Crystals of space group F-43m: band gaps

Listed are 9 crystals of space group F-43m together with their band gaps. The values were calculated in ABINIT with PW91. Relaxation of the crystal structures had been carried out beforehand with PBEsol. Unlike the other columns, the mean atomic mass is obtained from the formula alone and not from the calculations.

| crystal | band gap (eV) | mean atomic mass (u) |
|---|---|---|
| TaWMo2 | 0.000 | 139.17 |
| TaNb2W | 0.000 | 137.65 |
| Ti2TaW | 0.000 | 115.13 |
| ZnIn4CdO8 | 1.177 | 54.65 |
| ZnGa4CdO8 | 2.100 | 41.76 |
| SnSiO4 | 2.940 | 35.13 |
| SiGeO4 | 4.292 | 27.45 |
| TiSiO4 | 4.184 | 23.32 |
| SiCO4 | 5.930 | 17.35 |

A mean band gap of 4.337 eV is found for the 4 entries that contain silicon, compared with 0.655 eV for the rest of the table. Crystals with a higher mean atomic mass tend, on the whole, to have a smaller band gap. SiGeO4 and TiSiO4 illustrate that the relation is not strict: SiGeO4 has the higher mean atomic mass of the two (27.45 u against 23.32 u), yet the larger band gap (4.292 eV against 4.184 eV).